Below are the maximum shift of a host atom and outward shift of the neighbours for 9 point defects in crystals that contain silicon. All values are my own calculations, done with PET-OMat-S in UPET.

```
crystal	crystal structure	defect	max. shift of a host atom (Å)	mean outward shift of neighbours (Å)
MgSiN2	I-42d	Mg vacancy, cell of 31 atoms	0.14	0.14
Zr2PtIr3Si4	P-4m2	Ir-on-Zr antisite, cell of 40 atoms	0.13	-0.02
SiGe15	P3m1	Ge vacancy (site 12 of 15), cell of 47 atoms	0.32	-0.29
TiSiO4	I-4m2	Si-on-Ti antisite, −1.5% biaxial strain in the (001) plane, cell of 24 atoms	0.17	-0.16
Si2Ge	I-4m2	Si vacancy (next to 4 Ge), cell of 29 atoms	0.25	-0.25
Si14GeSn	P-42m	Ge-on-Si antisite (site 4 of 5), cell of 32 atoms	0.04	0.04
Cr2MoSi6	C222	Si vacancy (next to 2 Cr, 3 Mo and 5 Si), cell of 35 atoms	0.14	-0.04
SiGe	P3m1	Si vacancy (site 3 of 4), cell of 31 atoms	0.36	-0.11
SiGe11	P3m1	Si-on-Ge antisite (site 7 of 11), cell of 36 atoms	0.05	-0.04
```

As a rule in this table, a larger maximum shift of a host atom goes together with a smaller outward shift of the neighbours. I note the Mg vacancy in MgSiN2 against the Si-on-Ge antisite in SiGe11 as an exception: the maximum shift of a host atom is 0.14 Å vs. 0.05 Å, so the maximum shift of a host atom of the Mg vacancy in MgSiN2 is larger, while its outward shift of the neighbours, 0.14 Å, is larger than the -0.04 Å I get for the Si-on-Ge antisite in SiGe11.

I see the same break in the pattern for the Si vacancy in SiGe compared with the Si vacancy in Si2Ge. The Si vacancy in SiGe has a larger maximum shift of a host atom, 0.36 Å to 0.25 Å, while its outward shift of the neighbours (-0.11 Å) is larger than that of the Si vacancy in Si2Ge (-0.25 Å). Of all entries, the Mg vacancy in MgSiN2 comes out with the largest outward shift of the neighbours (0.14 Å). The smallest outward shift of the neighbours is that of the Ge vacancy in SiGe15, at -0.29 Å.